This table contains the effective electron mass, effective hole mass and volume per atom of 6 crystals of two elements. All values were obtained from calculations with LAK in VASP 6.6.1.

| crystal | structure | electron mass (mₑ) | hole mass (mₑ) | volume per atom (Å³) |
|---|---|---|---|---|
| InP | zinc blende | 0.10 | 0.2 | 26.688 |
| CdTe | zinc blende | 0.09 | 0.2 | 37.474 |
| MgS2 | Pa-3 | 0.78 | 1.0 | 19.160 |
| V2O5 | Pmmn | 2.72 | 2.3 | 12.700 |
| Nb2O5 | Pmmn | 0.78 | 2.2 | 14.717 |
| RbCl | rock salt | 0.43 | 1.8 | 35.311 |

Of the crystals in the table, CdTe has the largest volume per atom (37.474 Å³) and V2O5 the smallest (12.700 Å³). As a general tendency, rather than a rule, the crystals with a larger effective electron mass are those with a smaller volume per atom. RbCl departs from this tendency: its effective electron mass is larger than that of InP (0.43 mₑ against 0.10 mₑ), yet its volume per atom is larger (35.311 Å³ against 26.688 Å³).